This table lists the density of states near the Fermi level and work function of 8 single layers. All values were calculated with LDA in Quantum ESPRESSO. Before these calculations, each structure was relaxed with PBE+D3(BJ).

| crystal | DOS within 0.2 eV of the Fermi level (states/eV per atom) | work function (eV) |
|---|---|---|
| MoTe2 | 0.266 | 4.718 |
| YCI | 0.278 | 4.666 |
| HfTe2 | 0.295 | 4.955 |
| TiSe2 | 0.316 | 5.585 |
| ZrTe2 | 0.342 | 5.097 |
| TiTe2 | 0.503 | 5.031 |
| AlPd4RuI2 | 0.902 | 4.944 |
| LaBr2 | 1.440 | 4.302 |

In this set, LaBr2 has the highest density of states near the Fermi level: 1.440 states/eV per atom. MoTe2 lies at the other end, with 0.266 states/eV per atom. Look at the work function and density of states near the Fermi level columns side by side. No clear trend appears in this set. Look at the 4 crystals that contain tellurium. On average their density of states near the Fermi level is 0.352 states/eV per atom. For all the others it is 0.734 states/eV per atom.